Computed minimum direct gap, effective electron mass and minimum optical phonon frequency of selected crystals that contain cadmium

The minimum direct gap, effective electron mass and minimum optical phonon frequency shown for the following 11 crystals that contain cadmium were obtained by calculation, with PBEsol as the method and VASP as the code.

| crystal | structure | minimum direct gap (eV) | electron mass (mₑ) | min. optical phonon at Γ (cm⁻¹) |
|---|---|---|---|---|
| CdPb3Se4 | R-3m | 0.325 | 0.121 | 41.1 |
| ZnCdSe2 | P6_3mc | 0.622 | 0.068 | 29.8 |
| Cd6TeSe3S2 | P31m | 0.721 | 0.071 | 33.9 |
| CdSiCS | P3m1 | 0.756 | 0.308 | 78.0 |
| MgCd2Te2Se | P3m1 | 0.828 | 0.094 | 27.7 |
| Cd2PbSe3 | I-4m2 | 0.897 | 0.245 | 21.2 |
| Na2CdSnSe3S | Cm | 0.962 | 0.185 | 38.7 |
| Zn4CdS5 | I-4m2 | 1.729 | 0.159 | 55.2 |
| Na6CdI8 | Fm-3m | 2.549 | 0.409 | 36.7 |
| Mg4CdO5 | Immm | 2.755 | 0.313 | 105.2 |
| CdF2 | P6_222 | 3.708 | 0.604 | -39.1 |

Among these crystals, Mg4CdO5 has the highest minimum optical phonon frequency (105.2 cm⁻¹) and CdF2 the lowest (-39.1 cm⁻¹). Across these entries, the effective electron mass and the minimum optical phonon frequency vary without an evident pattern between them. In this table, a negative phonon frequency stands for an imaginary frequency. It means that the structure is not stable in this form.